## Table of band gap and lattice parameter a for crystals of space group R3 that contain selenium

The table below lists the band gap and lattice parameter a of 11 crystals of space group R3 that contain selenium, as I calculated them with PBE in the unnamed code.

```
crystal       band gap (eV)  a (Å)
ZnSn5Se6                0.2  8.607
Y3Au3Se5S               0.0  7.850
Y3Au3Se4S2              0.0  7.807
Y3Au3SeS5               0.0  7.734
ZnCd5Se6                0.6  7.491
Mg5ZnSe6                2.3  7.313
Al3GaIn4Se12            0.0  6.757
AlGaIn2Se6              0.0  6.747
Al3GaSe6                0.4  6.489
Nb2Ag2Se3O3             0.0  6.260
Na2Nb2Se3O3             0.6  6.185
```

Sorting the crystals by lattice parameter a does not bring their band gap into any recognisable order. Separating out the 3 crystals that contain zinc gives a mean lattice parameter a of 7.804 Å for them and 6.979 Å for the rest.